# Calculated density of states near the Fermi level and maximum atomic spin moment of crystals that contain gold

This entry covers 9 crystals that contain gold. Their density of states near the Fermi level and maximum atomic spin moment were calculated with PBE, using PySCF 2.15.1. Structures were relaxed beforehand with PBEsol.

```
crystal  structure  DOS within 0.2 eV of the Fermi level (states/eV per atom)  max. spin moment of an atom (μB)
GdAuSb2     P4/nmm                                                        0.3                             7.069
LaGdAu4      F-43m                                                        0.9                             7.385
DyAuGe      P6_3mc                                                        1.8                             4.879
NdAuPb      P6_3mc                                                        2.0                             3.502
ErNi4Au      F-43m                                                        2.5                             2.657
NdAlAu    P6_3/mmc                                                        2.6                             3.519
NdAuPb    P6_3/mmc                                                        2.9                             3.709
NdAuSn      P6_3mc                                                        3.3                             3.576
TmInAu2    Heusler                                                        3.4                             1.334
```

The maximum atomic spin moment tends to fall as the density of states near the Fermi level rises. Some crystals do not follow this. NdAuPb (P6_3/mmc) and NdAuPb (P6_3mc) do not fit the tendency. The density of states near the Fermi level is 2.9 states/eV per atom for NdAuPb (P6_3/mmc) and 2.0 states/eV per atom for NdAuPb (P6_3mc). The maximum atomic spin moment is 3.709 μB for NdAuPb (P6_3/mmc) and 3.502 μB for NdAuPb (P6_3mc), so the maximum atomic spin moment of NdAuPb (P6_3/mmc) is larger. The largest maximum atomic spin moment here is 7.385 μB, for LaGdAu4. The smallest is 1.334 μB, for TmInAu2.